The table below has 13 films that contain scandium in it. The columns are density of states near the Fermi level, surface energy and work function. None of it is measured. It all comes from r2SCAN runs in the unnamed plane-wave code.

```
crystal           crystal structure    film  DOS within 0.2 eV of the Fermi level (states/eV per atom)  surface energy (J/m²)  work function (eV)
YScPb(100)                   I4/mmm   9.0 Å                                                      1.288                  1.252                 3.6
Sc5NiAg4(110)                P4/mmm   4.6 Å                                                      1.000                  1.193                 3.4
ScZnPd(100)                    Cmcm   8.5 Å                                                      0.671                  1.547                 4.0
ScTe(11-20)               NiAs type  10.1 Å                                                      0.757                  0.758                 3.3
Sc3RuC4(100)                   Immm   8.2 Å                                                      0.531                  2.269                 3.6
ScWO4(010)                     Cmmm   3.5 Å                                                      0.521                  1.030                 3.6
Sc3AlCu2(101)                P4/mmm  12.3 Å                                                      0.715                  1.689                 3.6
ScAl2GaP4(110)               P4/mmm  12.9 Å                                                      0.293                  0.580                 4.6
ScOs2(10-10)               P6_3/mmc   8.9 Å                                                      1.076                  2.648                 3.7
Sc4GaPt3(11-20)                R-3m  11.6 Å                                                      0.559                  1.233                 3.8
MgSc(110)                 CsCl type  15.1 Å                                                      1.296                  1.180                 3.9
ScCu2N2Cl(11-20)              P-6m2   4.8 Å                                                      0.747                  0.704                 4.7
Mg2Sc6O(111)                  Fm-3m  20.8 Å                                                      0.950                  1.264                 3.9
```

For the work function, the two ends are ScCu2N2Cl(11-20) at 4.7 eV and ScTe(11-20) at 3.3 eV. What about the work function and the surface energy? In this table I don't see a clear link between them.